# Calculated formation energy and density of states near the Fermi level of crystals of two elements

For 9 crystals of two elements, the table gives the formation energy and density of states near the Fermi level as calculated with r2SCAN in VASP. Unlike the other values, the mean atomic mass follows directly from the formula.

| crystal | structure | formation energy (eV/atom) | DOS within 0.2 eV of the Fermi level (states/eV per atom) | mean atomic mass (u) |
|---|---|---|---|---|
| LuS | zinc blende | -1.75 | 0.445 | 104 |
| Ba3Sb | Fm-3m | -0.38 | 1.480 | 133 |
| BaPb5 | P6/mmm | -0.33 | 0.461 | 196 |
| NaHg | R-3m | -0.18 | 0.419 | 112 |
| Nb7Ru | I4/mmm | -0.15 | 0.800 | 94 |
| AlCu | NiAs type | -0.01 | 0.373 | 45 |
| Cu3Sn | Fm-3m | 0.08 | 0.200 | 77 |
| SiSn | C2/c | 0.22 | 0.195 | 73 |
| LaC6 | Pm-3m | 1.85 | 0.339 | 30 |

Most crystals that have a higher density of states near the Fermi level show a lower formation energy. Compare Nb7Ru with LuS: Nb7Ru has the higher density of states near the Fermi level, 0.800 states/eV per atom against 0.445 states/eV per atom, while its formation energy of -0.15 eV/atom is higher than the -1.75 eV/atom of LuS. Ba3Sb shows the highest density of states near the Fermi level in the table, at 1.480 states/eV per atom, while SiSn has the lowest, at 0.195 states/eV per atom.